Mean nearest-neighbour distance, work function, density of states near the Fermi level and band gap of films that contain lead

For 12 films that contain lead, the table gives mean nearest-neighbour distance, work function, density of states near the Fermi level and band gap as calculated with PBEsol in the unnamed code.

```
crystal	crystal structure	film	mean nearest-neighbour distance (Å)	work function (eV)	DOS within 0.2 eV of the Fermi level (states/eV per atom)	band gap (eV)
Pb5Se2O8(010)	–	15 Å, Se at the surface	2.20	5.3	0.139	0.00
FeRu2Pb(110)	Heusler	8.8 Å	2.56	4.5	1.170	0.00
Si7Pb(11-20)	R3m	3.9 Å	2.38	4.4	0.332	0.00
InPb4Te5(110)	I4/mmm	9.6 Å	3.10	4.3	0.214	0.00
SiGe3SnPb2C(010)	Amm2	8.3 Å	2.37	4.3	0.319	0.00
Ga2Pd4PbSb(100)	–	7 Å, Pb at the surface	2.53	4.3	0.454	0.00
RhPb(10-10)	–	11 Å, Pb at the surface	2.73	4.2	0.626	0.00
LiPb(110)	–	10 Å, Pb at the surface	2.98	4.1	0.471	0.00
SiSn2Pb(010)	P2_1/m	4.4 Å	2.77	4.1	0.465	0.00
ThPb3(111)	–	11 Å, Pb at the surface	3.28	3.7	0.809	0.00
LaPbSe2(110)	–	8 Å, Pb at the surface	2.96	3.7	0.572	0.00
NaPb3(111)	Cu3Au type	14.0 Å	3.35	3.7	0.416	0.00
```

Crystals with a larger mean nearest-neighbour distance mostly have a smaller work function, though not without exceptions. FeRu2Pb(110) runs against this: its mean nearest-neighbour distance is larger than that of SiGe3SnPb2C(010) (2.56 Å against 2.37 Å), yet its work function, 4.5 eV, is larger than the 4.3 eV of SiGe3SnPb2C(010). In InPb4Te5(110) versus SiSn2Pb(010) the tendency breaks down too. Although InPb4Te5(110) has the larger mean nearest-neighbour distance, at 3.10 Å against 2.77 Å, the work function of InPb4Te5(110) (4.3 eV) is larger than that of SiSn2Pb(010) (4.1 eV). The mean nearest-neighbour distance is largest for NaPb3(111) (3.35 Å) and smallest for Pb5Se2O8(010) (2.20 Å).